## Calculated distance to the site's neighbours and density of states near the Fermi level of point defects in crystals that contain copper

Using PBE in SIESTA 5.4.2, we calculate the distance to the site's neighbours and density of states near the Fermi level for each of 7 point defects in crystals that contain copper. The table shows the values.

| crystal | crystal structure | defect | mean distance to neighbours (Å) | DOS within 0.4 eV of the Fermi level (states/eV per atom) |
|---|---|---|---|---|
| CuOsO3 | R-3c | Ag-doped, cell of 40 atoms | 2.184 | 0.7 |
| ZnCuS2 | P-4m2 | 12.5% In | 2.502 | 0.6 |
| TlCu2Se2 | I4/mmm | 25% S | 2.358 | 0.5 |
| CuAuSn2 | P3m1 | 5.56% In | 2.791 | 0.3 |
| Al2NiCu | P4/mmm | 25% Pt | 2.599 | 0.3 |
| Al4NiCu3 | P4/mmm | 25% In | 2.929 | 0.3 |
| Be2Cu | cubic Laves | Zn-doped, cell of 24 atoms | 2.537 | 0.2 |

The distance to the site's neighbours is largest for Al4NiCu3 with 25% In, at 2.929 Å, and smallest for Ag-doped CuOsO3, at 2.184 Å. We see density of states near the Fermi level and distance to the site's neighbours move in opposite directions in most rows: a crystal with a higher density of states near the Fermi level usually has a smaller distance to the site's neighbours. CuAuSn2 with 5.56% In and Zn-doped Be2Cu go against this tendency: CuAuSn2 with 5.56% In has the higher density of states near the Fermi level (0.3 states/eV per atom against 0.2 states/eV per atom), yet its distance to the site's neighbours is larger, 2.791 Å against 2.537 Å.